Listed below are 7 crystals of space group I4/mmm together with their density of states near the Fermi level, elastic constant C11 and elastic constant C33. These values were obtained from calculations with r2SCAN performed in the unnamed plane-wave code.

| crystal | DOS within 0.2 eV of the Fermi level (states/eV per atom) | C11 (GPa) | C33 (GPa) |
|---|---|---|---|
| Zn2AlCu5 | 0.260 | 178.51 | 156.85 |
| AlCu5Au2 | 0.278 | 245.86 | 184.62 |
| Sc2Zn4FeGe2 | 0.341 | 151.82 | 138.14 |
| Mg | 0.389 | 34.38 | 52.64 |
| Ti2VCN2 | 0.399 | 605.61 | 542.63 |
| Na | 0.442 | 7.98 | 10.58 |
| LiPt8 | 0.895 | 379.65 | 329.26 |

The elastic constant C33 ranged from 10.58 GPa for Na to 542.63 GPa for Ti2VCN2. Sorted by elastic constant C11, the crystals stood in exactly the same order as when sorted by elastic constant C33, without exception.